Using GPAW 26.7.0 with PBEsol, I calculated the minimum direct gap, mean nearest-neighbour distance and elastic constant C44 of 10 crystals of three elements, and these are the values.

\begin{tabular}{lrrrr}
\hline
crystal & structure & minimum direct gap (eV) & mean nearest-neighbour distance (Å) & C44 (GPa) \\
\hline
CuAgCl2 & P3m1 & 0.314 & 2.332 & 3.91 \\
AlInSe3 & R3c & 0.363 & 2.560 & 23.94 \\
Al4As3P & P3m1 & 1.717 & 2.425 & 31.80 \\
LiGaS2 & R-3m & 1.530 & 2.500 & 34.87 \\
NaAg3I4 & P-43m & 1.686 & 2.836 & 5.01 \\
BPO4 & I-4 & 7.515 & 1.480 & 62.45 \\
NaPbI3 & cubic perovskite & 1.067 & 3.357 & 2.13 \\
ZnSiO3 & R32 & 3.601 & 1.842 & 87.15 \\
BaTiF6 & R-3m & 4.636 & 1.987 & 17.67 \\
CsLiTe & P4/nmm & 2.278 & 3.165 & 6.66 \\
\hline
\end{tabular}

As a tendency, the crystals whose elastic constant C44 is higher have a smaller mean nearest-neighbour distance. One exception is AlInSe3: its elastic constant C44 is higher than that of CuAgCl2 (23.94 GPa against 3.91 GPa), yet its mean nearest-neighbour distance is larger (2.560 Å against 2.332 Å). Of all entries, ZnSiO3 shows the highest elastic constant C44, at 87.15 GPa, while the lowest elastic constant C44 belongs to NaPbI3, at 2.13 GPa.